Table 1 lists the elastic constant C12, elastic constant C33 and longitudinal speed of sound of 11 crystals that contain copper, calculated at the PET-OMAD-S level with UPET.

| crystal | structure | C12 (GPa) | C33 (GPa) | longitudinal speed of sound (km/s) |
|---|---|---|---|---|
| CuIr | WC type | 207.7 | 383 | 4.810 |
| Al2CuAg | R3m | 82.2 | 192 | 4.525 |
| Al4CuPt | R-3m | 76.1 | 185 | 5.167 |
| ScCuAs2 | P4/nmm | 72.9 | 135 | 5.112 |
| NbCu3S4 | I-42m | 86.3 | 107 | 4.910 |
| TiAl4Cu | P4/nmm | 81.1 | 106 | 6.049 |
| CuInS2 | P-4m2 | 40.0 | 90 | 4.641 |
| GaCuSe2 | I-42d | 56.2 | 88 | 4.289 |
| ZnCuAgSiSe4 | I-4 | 55.5 | 88 | 4.212 |
| ZrCuAgHgS4 | I-4 | 63.5 | 79 | 3.948 |
| CaCu2SiTe4 | I-42m | 54.2 | 42 | 3.258 |

There is a clear tendency for the longitudinal speed of sound to be higher in crystals whose elastic constant C33 is higher. For CuIr and TiAl4Cu, the trend does not hold: the elastic constant C33 is 383 GPa for CuIr and 106 GPa for TiAl4Cu, whereas the longitudinal speed of sound is 4.810 km/s and 6.049 km/s, respectively, so the longitudinal speed of sound of CuIr is lower.

TiAl4Cu shows the highest longitudinal speed of sound in the set, 6.049 km/s, and CaCu2SiTe4 the lowest, 3.258 km/s. Similar elastic constants C33 do not guarantee similar longitudinal speeds of sound: NbCu3S4 and TiAl4Cu have elastic constants C33 of 107 GPa and 106 GPa but longitudinal speeds of sound of 4.910 km/s and 6.049 km/s.